### Computed Debye temperature, Young's modulus, longitudinal speed of sound and elastic constant C12 for a set of crystals that contain molybdenum

This table contains 10 crystals that contain molybdenum. For each, the Debye temperature, Young's modulus, longitudinal speed of sound and elastic constant C12 were calculated with MACE-MPA-0 in MACE.

| crystal | elastic Debye temperature (K) | Young's modulus (GPa) | longitudinal speed of sound (km/s) | C12 (GPa) |
|---|---|---|---|---|
| CrMo2N3 (P-3m1) | 752.68 | 497 | 8.952 | 277.0 |
| NbCo6Mo (P4/mmm) | 474.99 | 259 | 6.028 | 168.7 |
| MoTe2O9 (P-3m1) | 627.45 | 254 | 7.792 | 72.8 |
| V2FeMo (Heusler) | 474.58 | 242 | 7.027 | 196.8 |
| CoPtMo6 (Pm-3) | 355.26 | 213 | 5.784 | 193.0 |
| Al5CuWMo (P4/mmm) | 456.08 | 201 | 6.290 | 186.3 |
| TaNbMo (P3m1) | 281.62 | 154 | 5.085 | 195.4 |
| Co4WMo3 (P-6m2) | 304.82 | 143 | 5.293 | 261.8 |
| LaMoGe3 (P6_3/mmc) | 320.25 | 134 | 4.920 | 69.7 |
| Nb5Mo3 (P4/mmm) | 297.37 | 132 | 5.545 | 128.8 |

Across the table, the Young's modulus mostly increases with the Debye temperature. The tendency does not hold for LaMoGe3 compared with TaNbMo. Although the Debye temperature of LaMoGe3 is higher, at 320.25 K against 281.62 K, its Young's modulus of 134 GPa is lower than the 154 GPa of TaNbMo. The Young's modulus ranges from 132 GPa for Nb5Mo3 to 497 GPa for CrMo2N3.